Table of Fermi velocity, density and density of states near the Fermi level, crystals that contain rhodium

Calculation setup: HSE06, code unnamed. The table gives Fermi velocity, density and density of states near the Fermi level for 14 crystals that contain rhodium. Mean atomic mass comes from the formula alone, not from the calculations.

```
crystal     structure  mean Fermi velocity (×10⁵ m/s)  density (g/cm³)  mean atomic mass (u)  DOS within 0.2 eV of the Fermi level (states/eV per atom)
NbNi2Rh        P4/mmm                            4.12           10.197                  78.3                                                      0.215
CuRh2          I4/mmm                            4.15           11.319                  89.8                                                      0.892
Pt2Rh          I4/mmm                            4.69           18.690                 164.4                                                      1.305
PtRh2            Immm                            5.01           15.818                 133.6                                                      1.142
PtRh3          I4/mmm                            5.51           15.060                 126.0                                                      0.984
Al2RhIr       Heusler                            5.90           10.975                  87.3                                                      0.208
Cu2Rh       CdI2 type                            5.92           10.073                  76.7                                                      0.514
VRh3       Cu3Au type                            6.51           11.307                  89.9                                                      0.384
NbRh3      Cu3Au type                            6.91           11.733                 100.4                                                      0.359
Rh2WMo         P4/mmm                            8.58           14.048                 121.4                                                      0.394
RhSn        NiAs type                            9.37            9.784                 110.8                                                      0.314
RhPb        NiAs type                           10.06           12.675                 155.1                                                      0.303
In2Rh    antifluorite                           10.55            8.757                 110.8                                                      0.424
PtRhSi   half-Heusler                           11.05           12.345                 108.7                                                      0.263
```

The density of Pt2Rh is the highest in the set (18.690 g/cm³), and that of In2Rh is the lowest (8.757 g/cm³). Crystals with a higher density tend to have a higher mean atomic mass as well, though not without exceptions. CuRh2 and RhSn do not fit the tendency. The density of CuRh2 is higher (11.319 g/cm³ against 9.784 g/cm³), while its mean atomic mass is lower (89.8 u against 110.8 u). Although the atoms of RhSn are heavier than those of CuRh2, they occupy more space (18.8 Å³ per atom against 13.2 Å³). Since density is mean atomic mass divided by volume per atom, the larger volume gives RhSn the lower density. For the 4 entries that contain platinum, the average density comes to 15.478 g/cm³, and for the remainder to 11.087 g/cm³.